## Crystals that contain aluminium: calculated longitudinal speed of sound, Young's modulus and band gap

The table below summarises the longitudinal speed of sound, Young's modulus and band gap of 7 crystals that contain aluminium. All values were obtained from PBEsol calculations performed in VASP.

<table>
<tr><th>crystal</th><th>longitudinal speed of sound (km/s)</th><th>Young's modulus (GPa)</th><th>band gap (eV)</th></tr>
<tr><td>ZnAl2Te4 (I-4)</td><td>3.54</td><td>52.2</td><td>1.5</td></tr>
<tr><td>Al2GaInB2Sb6 (C2)</td><td>4.42</td><td>80.3</td><td>0.0</td></tr>
<tr><td>Al2Cu2S3O (Pm)</td><td>5.84</td><td>96.6</td><td>0.7</td></tr>
<tr><td>Al4GaP5 (Imm2)</td><td>7.42</td><td>119.3</td><td>1.4</td></tr>
<tr><td>Ti2NbAl5 (P4/mmm)</td><td>7.39</td><td>201.9</td><td>0.0</td></tr>
<tr><td>ScAlO3 (Imma)</td><td>8.80</td><td>236.2</td><td>3.5</td></tr>
<tr><td>Zn2Al3GaO8 (R-3m)</td><td>8.11</td><td>252.0</td><td>3.5</td></tr>
</table>

On the whole, the data show a positive tendency, with a higher Young's modulus mostly found alongside a higher longitudinal speed of sound. Al4GaP5 and Ti2NbAl5 run counter to this tendency. The longitudinal speed of sound of Al4GaP5 (7.42 km/s) exceeds that of Ti2NbAl5 (7.39 km/s), whereas the Young's modulus of Al4GaP5 (119.3 GPa) is lower than that of Ti2NbAl5 (201.9 GPa).

The 3 crystals that contain oxygen have a mean Young's modulus of 194.9 GPa, compared with 113.4 GPa for the remainder. The highest Young's modulus in the table belongs to Zn2Al3GaO8 (252.0 GPa), and the lowest to ZnAl2Te4 (52.2 GPa).